### Calculated band gap and electron affinity of films with (110) faces

This table gives calculated band gap and electron affinity for 10 films with (110) faces. The calculations used r2SCAN+rVV10 and were run in VASP. Before the calculations, each structure was relaxed with PBE.

```json
[
  {"crystal": "C(110)", "crystal structure": "diamond", "film": "11.4 Å, H-capped", "band gap (eV)": 2.4, "electron affinity (eV)": 0.7},
  {"crystal": "SiO2(110)", "crystal structure": "C222_1", "film": "4.4 Å", "band gap (eV)": 6.2, "electron affinity (eV)": 2.6},
  {"crystal": "RbKAu2(110)", "crystal structure": "Heusler", "film": "14.5 Å", "band gap (eV)": 0.8, "electron affinity (eV)": 2.8},
  {"crystal": "Sn(110)", "crystal structure": "diamond", "film": "4.7 Å, H-capped", "band gap (eV)": 1.5, "electron affinity (eV)": 3.6},
  {"crystal": "GeSn(110)", "crystal structure": "zinc blende", "film": "8.8 Å, H-capped", "band gap (eV)": 0.9, "electron affinity (eV)": 3.8},
  {"crystal": "Sn2H(110)", "crystal structure": "–", "film": "9 Å, H-capped, H at the surface", "band gap (eV)": 0.6, "electron affinity (eV)": 4.1},
  {"crystal": "AlAs(110)", "crystal structure": "zinc blende", "film": "16.2 Å", "band gap (eV)": 1.3, "electron affinity (eV)": 4.3},
  {"crystal": "AlP(110)", "crystal structure": "zinc blende", "film": "15.6 Å", "band gap (eV)": 1.6, "electron affinity (eV)": 4.5},
  {"crystal": "BSb(110)", "crystal structure": "zinc blende", "film": "7.5 Å", "band gap (eV)": 0.4, "electron affinity (eV)": 4.6},
  {"crystal": "B7As2P5(110)", "crystal structure": "–", "film": "11 Å, As at the surface", "band gap (eV)": 0.6, "electron affinity (eV)": 4.9}
]
```

Ordering the crystals by rising electron affinity puts them roughly in order of falling band gap. AlP(110) and RbKAu2(110) run the other way. The electron affinity of AlP(110), at 4.5 eV, is larger than the 2.8 eV of RbKAu2(110), yet the band gap of AlP(110) is larger, at 1.6 eV against 0.8 eV. SiO2(110) has the largest band gap in the table, at 6.2 eV. BSb(110) has the smallest band gap, at 0.4 eV.